Log entry: work function and net spin moment per atom of films with (11-20) faces

This entry collects work function and net spin moment per atom of 12 films with (11-20) faces. We calculated everything with r2SCAN, using the unnamed plane-wave code. Before these calculations, all structures had been relaxed with PBEsol.

| crystal | crystal structure | film | work function (eV) | net moment per atom (μB) |
|---|---|---|---|---|
| VTl2CS(11-20) | P-6m2 | 6.9 Å | 3.4 | 0.20 |
| MgMnMo2N4(11-20) | P-3m1 | 5.7 Å | 4.1 | 0.34 |
| CoAg(11-20) | WC type | 5.3 Å | 4.2 | 0.95 |
| FeNiCu(11-20) | P3m1 | 6.2 Å | 4.2 | 1.22 |
| CrTe(11-20) | NiAs type | 6.1 Å | 4.3 | 2.00 |
| FeCo2(11-20) | P-6m2 | 6.1 Å | 4.3 | 2.16 |
| CoCu2Ag(11-20) | P3m1 | 7.8 Å | 4.3 | 0.47 |
| MnSb(11-20) | – | 8 Å, Mn at the surface | 4.4 | 1.78 |
| CoCu(11-20) | WC type | 7.4 Å | 4.5 | 0.90 |
| Ni6Pt(11-20) | R-3m | 3.8 Å | 4.6 | 0.76 |
| Co2Ni2Pt(11-20) | R3m | 5.1 Å | 4.6 | 1.15 |
| AlCo2(11-20) | P-3m1 | 7.9 Å | 4.9 | 0.88 |

Of all crystals in the table, AlCo2(11-20) has the largest work function (4.9 eV) and VTl2CS(11-20) the smallest work function (3.4 eV). We see no clear connection between work function and net spin moment per atom for these crystals.